### Arsenic vacancies: maximum shift of a host atom and density of states near the Fermi level

For 13 arsenic vacancies, the maximum shift of a host atom and density of states near the Fermi level were computed at the PBE level with the unnamed plane-wave code. The results are collected in the table.

| crystal | crystal structure | defect | max. shift of a host atom (Å) | DOS within 0.4 eV of the Fermi level (states/eV per atom) |
|---|---|---|---|---|
| Zr2As3P | Pm | As vacancy (site 4 of 6), cell of 23 atoms | 0.139 | 0.32 |
| Ta2AsP | Imm2 | As vacancy, cell of 35 atoms | 0.051 | 0.30 |
| BaPd2As2 | I4/mmm | As vacancy, cell of 24 atoms | 0.608 | 0.48 |
| CoAs | Pnma | As vacancy, cell of 31 atoms | 0.145 | 0.58 |
| LaAs | rock salt | As vacancy, cell of 31 atoms | 0.090 | 0.30 |
| Sc2Ta2GaAs | F222 | As vacancy, cell of 35 atoms | 0.083 | 0.58 |
| BaSrPd4As4 | C2/m | As vacancy (site 2 of 2), cell of 29 atoms | 0.580 | 0.47 |
| Al3AsN2 | Imm2 | As vacancy, cell of 29 atoms | 0.372 | 0.11 |
| Sn4As3P | Pm-3m | As vacancy, cell of 31 atoms | 0.013 | 0.43 |
| GaIn2SbAs2 | P-3m1 | As vacancy, −0.8% biaxial strain in the (0001) plane, cell of 23 atoms | 1.268 | 0.42 |
| ScBAs2 | Cm | As vacancy (site 3 of 6), cell of 35 atoms | 1.536 | 0.34 |
| In6Sb2As3P | P3m1 | As vacancy (site 1 of 3), cell of 35 atoms | 0.263 | 0.45 |
| BaAg2As2 | I4/mmm | As vacancy, cell of 24 atoms | 0.209 | 0.34 |

For these crystals, the density of states near the Fermi level cannot be judged from the maximum shift of a host atom, as no clear trend is seen.